# Calculated formation energy, density and lattice parameter a of crystals of space group P6_3/m

Calculations with PET-OMat-S+D3(BJ) in UPET 0.3.1 give the formation energy, density and lattice parameter a of 7 crystals of space group P6_3/m, collected in the table.

| crystal | formation energy (eV/atom) | density (g/cm³) | a (Å) |
|---|---|---|---|
| LaCl3 | -2.7612 | 3.908 | 7.439 |
| YCl3 | -2.6035 | 3.482 | 7.328 |
| Si3N4 | -1.2776 | 3.188 | 7.617 |
| Sr3AlN3 | -0.9558 | 4.163 | 7.537 |
| Sr3InN3 | -0.5963 | 4.905 | 7.771 |
| Ge3N4 | -0.2014 | 5.202 | 8.079 |
| Sn3N4 | 0.1557 | 5.825 | 8.875 |

A higher formation energy mostly goes with a larger lattice parameter a. YCl3 departs from this trend: its formation energy of -2.6035 eV/atom exceeds the -2.7612 eV/atom of LaCl3, yet its lattice parameter a of 7.328 Å is smaller than the 7.439 Å of LaCl3. Sn3N4 has the highest formation energy in the table at 0.1557 eV/atom, while LaCl3 has the lowest at -2.7612 eV/atom.